The table below gives the shear modulus, bulk modulus, volume per atom and longitudinal speed of sound for 6 crystals that contain indium. All numbers come from PBEsol calculations run in the unnamed plane-wave code.

| crystal | structure | shear modulus (GPa) | bulk modulus (GPa) | volume per atom (Å³) | longitudinal speed of sound (km/s) |
|---|---|---|---|---|---|
| AlInIr6 | P4/mmm | 102.79 | 290.7 | 14.596 | 4.82 |
| In3AsN2 | I-4m2 | 26.99 | 97.4 | 19.057 | 4.53 |
| InAu2Sn | P-6m2 | 22.58 | 92.0 | 22.025 | 3.21 |
| LiInSe2 | I4_1/amd | 28.96 | 43.9 | 21.463 | 3.91 |
| GaIn6Sb7 | R3 | 21.50 | 43.9 | 33.694 | 3.58 |
| AlIn6Sb7 | R3 | 20.60 | 43.5 | 33.803 | 3.59 |

- Among these crystals, the volume per atom is largest for AlIn6Sb7, with 33.803 Å³. It is smallest for AlInIr6, with 14.596 Å³.
- When the shear modulus is higher, the volume per atom is usually smaller.
- Comparing LiInSe2 and In3AsN2 shows an exception. The shear modulus is higher for LiInSe2 (28.96 GPa) than for In3AsN2 (26.99 GPa). The volume per atom, however, is larger for LiInSe2 (21.463 Å³) than for In3AsN2 (19.057 Å³).